### Crystals of three elements: calculated volume per atom, minimum optical phonon frequency and density

Using VASP 6.6.1 with N12, we calculated the volume per atom, minimum optical phonon frequency and density of 11 crystals of three elements, and the results are collected in the table. Only the formula is needed for the mean atomic mass, so it is not a result of the calculations.

| crystal | structure | mean atomic mass (u) | volume per atom (Å³) | min. optical phonon at Γ (cm⁻¹) | density (g/cm³) |
|---|---|---|---|---|---|
| HgCdSe2 | Cm | 118 | 29.06 | 21 | 6.73 |
| InCuSe2 | P3m1 | 84 | 24.41 | 23 | 5.72 |
| InCuSe2 | I-42d | 84 | 24.32 | 61 | 5.74 |
| BeCu3Te4 | P-43m | 89 | 23.84 | 61 | 6.18 |
| MgZnS2 | R-3m | 38 | 22.23 | 82 | 2.87 |
| Al3As2P | Imm2 | 44 | 21.38 | 98 | 3.39 |
| AgGaS2 | I-42d | 60 | 21.03 | 42 | 4.77 |
| Sb2SeO2 | I4/mmm | 71 | 16.36 | −86 | 7.20 |
| As2SeO2 | I4/mmm | 52 | 13.77 | −214 | 6.29 |
| Li2GaRh | F-43m | 47 | 12.93 | 197 | 5.99 |
| BaSiO3 | cubic perovskite | 43 | 10.62 | −51 | 6.68 |

Across the table, minimum optical phonon frequency mostly falls as density increases, so a higher density tends to mean a lower minimum optical phonon frequency. Li2GaRh and AgGaS2 run against this tendency: Li2GaRh has the higher density of the two (5.99 g/cm³ against 4.77 g/cm³), yet its minimum optical phonon frequency is higher (197 cm⁻¹ against 42 cm⁻¹). BeCu3Te4 and As2SeO2 have nearly the same density (6.18 g/cm³ and 6.29 g/cm³) but clearly different minimum optical phonon frequency: 61 cm⁻¹ against −214 cm⁻¹. Mean minimum optical phonon frequency: −117 cm⁻¹ for the 3 crystals that contain oxygen, 73 cm⁻¹ for the others. Among all entries, Li2GaRh shows the highest minimum optical phonon frequency (197 cm⁻¹) and As2SeO2 the lowest (−214 cm⁻¹).

A negative phonon frequency in the table represents an imaginary frequency. This shows that the structure is not stable in its present form.